We calculated the volume per atom, lattice parameter b and density of 13 crystals of space group Immm that contain carbon. The calculations used r2SCAN and were run in GPAW 26.7.0.

```
crystal    volume per atom (Å³)   b (Å)  density (g/cm³)
HfTa4C5                    11.4  4.5019           14.064
Hf2TaC3                    12.0  4.5750           13.241
ZrW2C3                     11.1  4.4695           12.356
Ta2VC3                     10.5  4.3844           11.814
ZrTa2C3                    11.7  4.5437           11.598
Ta3NbSiC3                  12.6  4.6850           11.552
Hf4TiC5                    12.1  4.5973           11.257
TaNb2C3                    11.2  4.4740            9.967
NbMo3SiC3                  11.9  4.6275            7.737
Zr3CN2                     12.4  4.6163            7.021
Sc3RuC4                    11.5  4.4909            5.113
Sc3NiC4                    11.1  4.3572            4.510
LiC                        11.8  4.8362            1.330
```

The largest lattice parameter b belongs to LiC, at 4.8362 Å. The smallest belongs to Sc3NiC4, at 4.3572 Å. As a tendency, the volume per atom is larger in crystals whose lattice parameter b is larger. Compare LiC with Hf4TiC5. The lattice parameter b is 4.8362 Å for LiC and 4.5973 Å for Hf4TiC5. The volume per atom is 11.8 Å³ for LiC and 12.1 Å³ for Hf4TiC5, so it is smaller for the crystal with the larger lattice parameter b.